This table contains calculated values of bulk modulus and shear modulus for 6 crystals of space group P2/m. The calculations used PBE and were carried out in Quantum ESPRESSO.

```
crystal    bulk modulus (GPa)  shear modulus (GPa)
LaSc2AlN4               159.1                88.31
YSc2AlN4                185.7               126.03
Al2CuPt                 144.7                54.01
NaLiSc2F8                62.6                18.79
Al2CuAg                  99.4                29.95
Al2CuAu                 105.6                27.53
```

Shear modulus ranges from 18.79 GPa for NaLiSc2F8 to 126.03 GPa for YSc2AlN4. Crystals with a higher shear modulus mostly have a higher bulk modulus as well. Al2CuAg and Al2CuAu deviate from this tendency. Al2CuAg has the higher shear modulus of the two (29.95 GPa against 27.53 GPa), yet its bulk modulus is lower than that of Al2CuAu (99.4 GPa against 105.6 GPa). Mean shear modulus: 77.71 GPa for the 3 crystals that contain scandium, 37.16 GPa for the remaining crystals. Whether each of these crystals can actually be made is not determined by such calculations. Some are known only on paper.